# Calculated elastic constant C33, minimum optical phonon frequency and elastic constant C44 of crystals of three elements

For 13 crystals of three elements, the elastic constant C33, minimum optical phonon frequency and elastic constant C44 were calculated with PBE, using the unnamed code, and are collected in the table that follows.

```
crystal,structure,C33 (GPa),min. optical phonon at Γ (cm⁻¹),C44 (GPa)
MgHgS2,P-4m2,62,53.9,25.3
CdPbSe2,R-3m,78,49.4,23.9
MgZn2Se3,P3m1,96,46.3,18.3
CdHgS2,P4/mmm,97,47.9,27.0
Sn2SeS,P4/mmm,125,-97.2,18.9
Al3GaSe6,R3,129,79.1,25.8
TiAlCu2,P4mm,129,170.3,95.1
AlCuAg,I4mm,135,134.2,70.9
ScInO3,R-3c,172,-143.5,59.8
PdPtSi,P-62m,216,47.5,89.4
TaAlCo2,P4/mmm,305,139.2,117.0
SiSnC2,P6_3mc,396,83.7,91.8
Ru6WMo,P-6m2,586,105.3,169.6
```

A general tendency may be observed here: the higher the elastic constant C44, the higher, as a rule, the minimum optical phonon frequency. The tendency does not hold in every case. Compare ScInO3 and CdPbSe2: the former has the higher elastic constant C44 (59.8 GPa against 23.9 GPa), but its minimum optical phonon frequency is lower (-143.5 cm⁻¹ against 49.4 cm⁻¹). The minimum optical phonon frequency is highest for TiAlCu2, which reaches 170.3 cm⁻¹, and lowest for ScInO3, which has -143.5 cm⁻¹. A negative value in the table of phonon frequencies stands for an imaginary frequency. Such a value tells us that the structure is unstable in this form.